## Results for the volume per atom and band gap of crystals with the rock-salt structure

For 9 crystals with the rock-salt structure, the volume per atom and band gap were computed at the PBE+D3 level with VASP. The values are given in the table. Unlike the other columns, the mean atomic mass was derived from the formula rather than calculated.

```
crystal  volume per atom (Å³)  mean atomic mass (u)  band gap (eV)
InAu                    22.55                   156          0.000
LaS                     24.73                    85          0.000
GaAs                    19.13                    72          0.000
CsH                     32.13                    67          2.303
InN                     12.79                    64          0.000
AgF                     15.61                    63          0.000
SrS                     27.24                    60          2.456
RbH                     26.74                    43          2.903
BP                       9.87                    21          0.000
```

In general, a larger band gap went together with a larger volume per atom, although not in every case. The comparison of RbH with CsH ran counter to this: a band gap of 2.903 eV against 2.303 eV came with a volume per atom of 26.74 Å³ against 32.13 Å³, so the volume per atom of RbH was smaller. The extremes of the volume per atom were 32.13 Å³ for CsH and 9.87 Å³ for BP.